Palladium-doped crystals: distance to the site's neighbours and change in volume per atom

The table lists distance to the site's neighbours and change in volume per atom for 7 palladium-doped crystals. All values were calculated with EAM in LAMMPS.

```
crystal  crystal structure                      defect  mean distance to neighbours (Å)  change in volume (%)
FeNi6Pt             P4/mmm  Pd-doped, cell of 32 atoms                            2.547                  0.74
Cu3Pt           Cu3Au type  Pd-doped, cell of 32 atoms                            2.571                  0.68
CuPt                  R-3m  Pd-doped, cell of 32 atoms                            2.637                  0.23
PtMo3                Pm-3n  Pd-doped, cell of 32 atoms                            2.825                  0.11
Ta                     bcc  Pd-doped, cell of 32 atoms                            2.874                 -0.06
Ti                     hcp  Pd-doped, cell of 36 atoms                            2.922                 -0.32
Au3Pt5              I4/mmm  Pd-doped, cell of 32 atoms                            2.797                 -0.51
```

Where the change in volume per atom is larger, the distance to the site's neighbours is mostly smaller. Pd-doped Ta does not follow this. Its change in volume per atom is larger than that of Pd-doped Au3Pt5, -0.06 % against -0.51 %. Yet its distance to the site's neighbours is larger: 2.874 Å against 2.797 Å. The distance to the site's neighbours is largest for Pd-doped Ti (2.922 Å) and smallest for Pd-doped FeNi6Pt (2.547 Å).